Below are calculated band gaps for 8 crystals of space group R3m. The values come from PBE+SOC calculations run in SIESTA. The crystal structures had been relaxed beforehand with PBEsol. Unlike the other columns, the mean atomic mass does not come from the calculations but from the formula.

```
crystal	mean atomic mass (u)	band gap (eV)
CdSnBiSb	140.5	0.000
SiSn2Pb	118.2	0.000
MgGeAsP	50.7	0.000
AlBSbN	43.4	0.000
Al2GaIn2N5	42.3	0.872
ZrSiC2	35.8	0.944
AlBAsN	31.7	0.259
AlBPN	20.7	0.773
```

Within one group, the band gap falls with each heavier member of the series AlBPN 0.773 eV, AlBAsN 0.259 eV, AlBSbN 0.000 eV. Where the mean atomic mass is higher, the band gap is usually smaller. Al2GaIn2N5 has a higher mean atomic mass than AlBAsN, 42.3 u against 31.7 u, but a larger band gap, 0.872 eV against 0.259 eV. This runs against the trend.